# Calculated volume per atom and density for crystals of space group P3m1

The volume per atom and density of 10 crystals of space group P3m1 were calculated with PBEsol in Quantum ESPRESSO 7.5 and are gathered in the table that follows. The mean atomic mass in the table is not a calculated result but follows directly from the chemical formula.

| crystal | volume per atom (Å³) | density (g/cm³) | mean atomic mass (u) |
|---|---|---|---|
| Si5C3 | 11.42 | 3.21 | 22.1 |
| LaFeO3 | 13.20 | 6.11 | 48.6 |
| AlGa4B3As4N4 | 13.67 | 5.27 | 43.4 |
| Sc2GaInN4 | 13.73 | 5.00 | 41.3 |
| SiPbC2 | 13.91 | 7.74 | 64.8 |
| Ni2Cu3Pd4Sn3 | 14.50 | 10.40 | 90.8 |
| TiTa | 17.42 | 10.91 | 114.4 |
| Ga2In4As3N3 | 19.64 | 6.10 | 72.1 |
| MgCd5S6 | 24.45 | 4.41 | 64.9 |
| Hg6TeSeS4 | 27.48 | 7.75 | 128.2 |

The highest density in the set belongs to TiTa (10.91 g/cm³), and the lowest belongs to Si5C3 (3.21 g/cm³). The mean atomic mass and the density move largely in step, and a higher density is found mostly among the crystals whose mean atomic mass is higher. Compare Ga2In4As3N3 with SiPbC2. The former has the higher mean atomic mass, 72.1 u against 64.8 u, but its density is lower, 6.10 g/cm³ against 7.74 g/cm³. The lower density of Ga2In4As3N3 follows from its atoms taking up more room than those of SiPbC2, 19.64 Å³ against 13.91 Å³ per atom, which outweighs their greater mass. With a mean atomic mass of 64.8 u for SiPbC2 and 64.9 u for MgCd5S6, the two are close in this respect, whereas the density is 7.74 g/cm³ for SiPbC2 and 4.41 g/cm³ for MgCd5S6.